# Computed defect formation energy and density of states near the Fermi level of point defects in crystals that contain oxygen

Calculations with PBEsol, run in GPAW, gave the defect formation energy and density of states near the Fermi level of 6 point defects in crystals that contain oxygen, which are listed in the table.

| crystal | crystal structure | defect | defect formation energy (eV) | DOS within 0.4 eV of the Fermi level (states/eV per atom) |
|---|---|---|---|---|
| Mg3CuO4 | Pm-3m | Cu vacancy, cell of 31 atoms | 0.572 | 0.16 |
| HfWO5 | Pm | O vacancy (site 3 of 5), cell of 27 atoms | 4.551 | 0.17 |
| Nb2CO | R-3m | Nb vacancy, cell of 27 atoms | 0.768 | 0.32 |
| IrSnO4 | I4_1md | Sn-on-Ir antisite, cell of 24 atoms | -2.763 | 0.32 |
| ZrTiNO | R3m | Ti-on-Zr antisite, cell of 28 atoms | 0.114 | 0.41 |
| RuO2 | P4_2/mnm | O interstitial, cell of 25 atoms | 4.628 | 0.64 |

Of the crystals in the table, the O interstitial in RuO2 had the highest defect formation energy, at 4.628 eV, and the Sn-on-Ir antisite in IrSnO4 the lowest defect formation energy, at -2.763 eV. The values did not reveal any clear link between the defect formation energy and the density of states near the Fermi level. A nearly equal defect formation energy did not mean a similar density of states near the Fermi level: the O vacancy in HfWO5 (4.551 eV) and the O interstitial in RuO2 (4.628 eV) gave a density of states near the Fermi level of 0.17 states/eV per atom and 0.64 states/eV per atom, respectively.

The defect energies were for neutral defects, with atoms added or removed by exchange with the pure elements.